For 9 point defects in crystals that contain tin, the maximum gap near the Fermi level, distance to the site's neighbours and change in volume per atom come from calculations with r2SCAN+D3(BJ)-ATM in the unnamed code. The table collects them.

```
crystal,crystal structure,defect,max. gap near the Fermi level (eV),mean distance to neighbours (Å),change in volume (%)
ThPtSn,half-Heusler,"Zr-doped, cell of 24 atoms",0.87,2.7823,-2.125
Ba2ZrSnO6,Fm-3m,"Al-doped, cell of 40 atoms",4.73,1.9852,-1.729
BeSnAsP,Cc,"B-doped, cell of 32 atoms",0.63,2.0638,-1.370
Ge2SnO6,C2,"Ag-doped, cell of 36 atoms",1.62,2.0112,-1.348
CdAg2SnSe2S2,Fmm2,25% Zn,0.70,2.4168,-0.631
Ga4SnSb2Te,I-42m,"Cl-doped, cell of 32 atoms",0.35,2.7761,0.342
ZnSnO3,R-3,"Ge-doped, cell of 40 atoms",1.34,2.2585,2.035
ZnSnP2,I-42d,25% Te,0.21,2.8124,4.541
SnO2,rutile,6.25% Se,0.87,2.4516,5.926
```

At the top of the range in distance to the site's neighbours is ZnSnP2 with 25% Te, with 2.8124 Å. At the bottom is Al-doped Ba2ZrSnO6, with 1.9852 Å. The maximum gap near the Fermi level and the distance to the site's neighbours tend to move in opposite directions. A larger maximum gap near the Fermi level usually comes with a smaller distance to the site's neighbours. Zr-doped ThPtSn and B-doped BeSnAsP break the tendency. With 0.87 eV, Zr-doped ThPtSn has a larger maximum gap near the Fermi level than B-doped BeSnAsP, which has 0.63 eV. Yet the distance to the site's neighbours of Zr-doped ThPtSn, 2.7823 Å, is larger than that of B-doped BeSnAsP, 2.0638 Å.